Cohesive energies of crystals that contain fluorine

Here we turn to 6 crystals that contain fluorine. Their cohesive energies, as calculated with PBE in the unnamed code, are listed in the table that follows. Unlike the other columns, the mean atomic mass is not calculated but simply read off from the formula.

```
crystal         structure  cohesive energy (eV/atom)  mean atomic mass (u)
SiF4                I-43m                       4.99                  20.8
CsCaF3   cubic perovskite                       4.68                  46.0
RbCdF3   cubic perovskite                       3.44                  51.0
BaF2             P6_3/mmc                       5.16                  58.4
CsCdF3   cubic perovskite                       3.43                  60.5
HgF2             fluorite                       2.22                  79.5
```

The table suggests that the cohesive energy generally runs against the mean atomic mass: crystals whose mean atomic mass is higher mostly have a cohesive energy that is lower. The tendency does not hold for BaF2 and CsCaF3. With a higher mean atomic mass (58.4 u against 46.0 u), BaF2 still has a higher cohesive energy (5.16 eV/atom against 4.68 eV/atom). Of the crystals in the table, BaF2 has the highest cohesive energy, 5.16 eV/atom, and HgF2 the lowest, 2.22 eV/atom.